This table gives calculated values of the minimum direct gap, volume per atom and formation energy for 13 crystals that contain bismuth. All values come from PBE+D3(BJ) calculations run in VASP.

| crystal | minimum direct gap (eV) | volume per atom (Å³) | formation energy (eV/atom) |
|---|---|---|---|
| NaBiS2 (Fdd2) | 1.0 | 22.72 | -0.866 |
| PbBi6Se10 (R-3m) | 0.2 | 28.24 | -0.419 |
| ScBi2SbSe6 (R3m) | 0.4 | 26.57 | -0.672 |
| BiSbTe3 (P2/m) | 0.2 | 32.65 | -0.175 |
| Bi2TeSe2 (R-3m) | 0.5 | 29.91 | -0.315 |
| Bi3SbTe3S3 (Pm) | 0.4 | 28.93 | -0.320 |
| BiSb3S6 (R3m) | 0.3 | 24.05 | -0.367 |
| Bi3SbTe6 (R3m) | 0.2 | 33.07 | -0.203 |
| Cu2BiSbO4 (P2_1/m) | 0.6 | 14.16 | -0.765 |
| Bi2Sb2TeSe4S (Pm) | 0.4 | 27.80 | -0.317 |
| CdBiClO2 (P2_1/m) | 3.1 | 19.11 | -1.272 |
| Na2Bi2SO3 (Imm2) | 1.6 | 19.66 | -1.188 |
| Al2BiPO8 (P222) | 1.8 | 15.49 | -1.768 |

The highest formation energy in the table belongs to BiSbTe3 and the lowest formation energy to Al2BiPO8. If you compare the volume per atom and the formation energy column, you will see that a larger volume per atom mostly goes with a higher formation energy. One exception is CdBiClO2, whose volume per atom of 19.11 Å³ is larger than the 14.16 Å³ of Cu2BiSbO4, whilst its formation energy, -1.272 eV/atom, is lower than -0.765 eV/atom. If you split the table into the 4 crystals that contain oxygen and the rest, the mean formation energy is -1.248 eV/atom for the first group and -0.406 eV/atom for the second.